Table of maximum atomic spin moments for crystals that contain cobalt

This entry covers 14 crystals that contain cobalt. Their maximum atomic spin moments come from PBEsol+SOC calculations run in VASP. The structures used here come from an earlier relaxation with PBEsol. The mean atomic mass in the table is not a calculated result. It follows directly from the formula.

| crystal | mean atomic mass (u) | max. spin moment of an atom (μB) |
|---|---|---|
| FeCoPtMo (P4/nmm) | 101.45 | 2.610 |
| AlGaCo2Cu2Ru2 (P4mm) | 67.98 | 1.046 |
| Mn2AlCo4Ge (P4/mmm) | 55.65 | 2.803 |
| FeCo2Pd (P4/mmm) | 70.03 | 2.761 |
| Co12W (Im-3) | 68.54 | 1.407 |
| Co3Ni2IrRu2 (Pmmm) | 86.07 | 1.537 |
| CoPd (Pmma) | 82.68 | 1.894 |
| Al7Co3Ni2Pt2 (P2/m) | 62.37 | 0.534 |
| CoW (R-3m) | 121.39 | 0.470 |
| TiCoGe (P-62m) | 59.81 | 0.124 |
| Sc2InCo (P4/mmm) | 65.92 | 0.781 |
| FeCo3Si2 (C2/m) | 48.14 | 2.407 |
| CoNi2 (CdI2 type) | 58.77 | 1.664 |
| CdCo (P6/mmm) | 85.67 | 1.404 |

Of all the crystals listed, Mn2AlCo4Ge comes out with the largest maximum atomic spin moment (2.803 μB), while TiCoGe has the smallest (0.124 μB). Knowing the maximum atomic spin moment of a crystal in this table tells you little about its mean atomic mass. Splitting the table helps here: 3 crystals contain iron, with a mean maximum atomic spin moment of 2.593 μB, against 1.242 μB for the others.